**Crystals of three elements: estimated Vickers hardness and elastic constant C13**

Here you will find 6 crystals of three elements, each with its estimated Vickers hardness and elastic constant C13. None of these values are measured. They come from MACE-MPA-0 calculations run in MACE.

| crystal | estimated Vickers hardness (GPa) | C13 (GPa) |
|---|---|---|
| Si8Ge3Sn (P3m1) | 6.2 | 38.1 |
| AlIn2P3 (P3m1) | 5.0 | 45.6 |
| Al2In3P5 (R3m) | 5.2 | 47.0 |
| AlGa2N3 (P3m1) | 15.2 | 60.5 |
| Al2GaN3 (P3m1) | 16.4 | 77.8 |
| B2PN (P3m1) | 13.8 | 120.5 |

Of the crystals listed, B2PN has the highest elastic constant C13 (120.5 GPa) and Si8Ge3Sn the lowest (38.1 GPa). As a rule, the elastic constant C13 is higher where the estimated Vickers hardness is higher. This is a tendency, not a strict law. Si8Ge3Sn and AlIn2P3 are an example where the tendency fails: the estimated Vickers hardness of Si8Ge3Sn is higher (6.2 GPa against 5.0 GPa), and still its elastic constant C13, 38.1 GPa, is lower than the 45.6 GPa found for AlIn2P3. On average, the elastic constant C13 is 86.3 GPa for the 3 crystals that contain nitrogen, and 43.6 GPa for the rest.